## Calculated lattice parameter a, elastic constant C13 and elastic constant C12 of crystals of space group P4mm that contain tungsten

Using SevenNet and SevenNet-0, we calculated the lattice parameter a, elastic constant C13 and elastic constant C12 for 6 crystals of space group P4mm that contain tungsten, and the table shows the results.

```
crystal   a (Å)  C13 (GPa)  C12 (GPa)
HfVW2N2    3.11        207     274.79
HfW2MoN2   3.13        220     245.42
TiTaW2     3.24        174     181.94
TaCuW2     3.24        205     236.27
TaW2Mo     3.25        191     218.34
TiTaCo9W   3.63        187     190.58
```

Of all the crystals here, HfW2MoN2 has the highest elastic constant C13 (220 GPa) and TiTaW2 the lowest (174 GPa). Here elastic constant C13 and elastic constant C12 go hand in hand. Where the elastic constant C13 is higher, the elastic constant C12 is usually higher too. The trend does not hold for HfW2MoN2 and HfVW2N2. With 220 GPa against 207 GPa, HfW2MoN2 is the one whose elastic constant C13 is higher, but its elastic constant C12 is lower (245.42 GPa against 274.79 GPa).